# Table of minimum direct gaps for crystals that contain oxygen

I calculated the minimum direct gaps of 9 crystals that contain oxygen with RS-DDH, using the unnamed code, and collected the results in the table below. All structures come from an earlier relaxation with r2SCAN, and I used them as they were. The mean atomic mass is not a result of the calculations. It follows directly from each formula.

| crystal | structure | minimum direct gap (eV) | mean atomic mass (u) |
|---|---|---|---|
| SrZnO2 | Cmcm | 4.546 | 46.25 |
| Ba2CuO2F | R-3m | 4.875 | 64.87 |
| BaTiO3 | Amm2 | 4.445 | 46.64 |
| MgAl2O4 | spinel | 8.801 | 20.32 |
| Ag3PO4 | R3c | 2.827 | 52.32 |
| Sc2TiSnO7 | Cm | 6.865 | 33.50 |
| BaSrO4 | Cmmm | 5.479 | 48.16 |
| MgO2 | Pa-3 | 8.317 | 18.77 |
| SrMgO2 | Cmcm | 6.330 | 35.98 |

The minimum direct gap ranges from 2.827 eV for Ag3PO4 up to 8.801 eV for MgAl2O4. On the whole, a larger minimum direct gap goes with a lower mean atomic mass in this table. Compare Ba2CuO2F with BaTiO3. With 4.875 eV against 4.445 eV, Ba2CuO2F has a larger minimum direct gap, yet its mean atomic mass of 64.87 u is higher than the 46.64 u of BaTiO3. I split the table into the 3 crystals that contain magnesium and the others. The mean minimum direct gap is 7.816 eV for the first group and 4.840 eV for the second.